## Band gaps of crystals of space group P-62m

For 10 crystals of space group P-62m, band gaps were calculated with HSE06@PBE using GPAW 26.7.0. The results are tabulated below. The underlying structures come from a prior relaxation with PBE. The mean atomic mass is derived from the formula rather than computed.

\begin{tabular}{lrr}
\hline
crystal & mean atomic mass (u) & band gap (eV) \\
\hline
Rb5AgSe3 & 85.79 & 1.668 \\
Ba2H3NO6 & 32.31 & 4.764 \\
Ba2NaLiBi2 & 120.42 & 1.004 \\
Ba2NaLiAs2 & 75.74 & 1.403 \\
Ba2NaLiSb2 & 91.35 & 1.389 \\
KO & 27.55 & 4.008 \\
BaBr2 & 99.05 & 4.970 \\
LiS & 19.50 & 1.084 \\
Ba2NaLiP2 & 61.09 & 1.587 \\
CaLiAs & 40.65 & 2.165 \\
\hline
\end{tabular}

Of the crystals listed, BaBr2 has the largest band gap (4.970 eV) and Ba2NaLiBi2 the smallest band gap (1.004 eV). In this set, the mean atomic mass does not follow the band gap in any clear way. Averaged over the 6 crystals that contain lithium, the band gap is 1.439 eV. For the rest it is 3.853 eV. The band gap decreases at every step down the group: Ba2NaLiP2 1.587 eV, Ba2NaLiAs2 1.403 eV, Ba2NaLiSb2 1.389 eV, Ba2NaLiBi2 1.004 eV.